### Crystals that contain tin, computed density of states near the Fermi level, mean nearest-neighbour distance, density and formation energy

This table holds density of states near the Fermi level, mean nearest-neighbour distance, density and formation energy for 11 crystals that contain tin, all calculated in SIESTA 5.4.2 at the optB88-vdW level.

```
crystal             DOS within 0.2 eV of the Fermi level (states/eV per atom)  mean nearest-neighbour distance (Å)  density (g/cm³)  formation energy (eV/atom)
Ni3Sn2Sb2 (C2/m)                                                        0.459                                2.610             8.18                     -0.0803
ZnCdSn2O4 (P4/mmm)                                                      0.182                                2.431             6.83                     -1.1217
Ni2CuSn (Heusler)                                                       0.567                                2.604             9.16                     -0.0646
Rb2Sn2O5 (P4/mmm)                                                       0.152                                2.262             5.26                     -1.6302
Ag3Sn (Cu3Au type)                                                      0.313                                3.027             9.36                      0.0265
Zn3SnO (Pm-3m)                                                          0.413                                2.335             6.85                     -0.2214
GeSnP2 (I-42d)                                                          0.151                                2.515             4.35                      0.1481
CaGeSnPb5O2 (Amm2)                                                      0.300                                2.586             8.52                     -0.6686
Ni3Pd3Sn2 (Pmm2)                                                        0.606                                2.659            10.15                     -0.1927
SnC (P3m1)                                                              0.230                                2.097             6.18                      1.1936
In4Au3Sn (P4mm)                                                         0.349                                3.072            10.24                     -0.0644
```

Density ranges from 4.35 g/cm³ for GeSnP2 to 10.24 g/cm³ for In4Au3Sn. As a rule, the density is higher in crystals whose mean nearest-neighbour distance is larger. GeSnP2 and Zn3SnO go against this tendency. GeSnP2 has the larger mean nearest-neighbour distance (2.515 Å against 2.335 Å), yet its density is lower: 4.35 g/cm³ against 6.85 g/cm³.